# Work function and mean nearest-neighbour distance computed for single layers

For 12 single layers, work function and mean nearest-neighbour distance were calculated with PBEsol using Quantum ESPRESSO. The results are given below.

| crystal | work function (eV) | mean nearest-neighbour distance (Å) |
|---|---|---|
| In2GeTe4 | 5.185 | 2.89 |
| HfTeS | 4.964 | 2.64 |
| Ta3Te4S2 | 4.485 | 2.59 |
| NbMoSe4 | 5.517 | 2.54 |
| Ta3Te2S4 | 4.725 | 2.52 |
| MoTeS | 4.437 | 2.52 |
| ZrMoS4 | 6.160 | 2.44 |
| HfWS4 | 6.063 | 2.44 |
| TiNbMoS6 | 6.073 | 2.40 |
| NaF2 | 6.368 | 2.09 |
| IrO2 | 6.307 | 2.01 |
| FeCoO4 | 7.435 | 1.86 |

Mean nearest-neighbour distance ranges from 1.86 Å for FeCoO4 to 2.89 Å for In2GeTe4. On the whole, mean nearest-neighbour distance decreases as work function increases. Entries with a larger work function mostly show a smaller mean nearest-neighbour distance. In2GeTe4 and MoTeS deviate from this tendency. In2GeTe4 has the larger work function of the two (5.185 eV against 4.437 eV), yet its mean nearest-neighbour distance is larger than that of MoTeS (2.89 Å against 2.52 Å).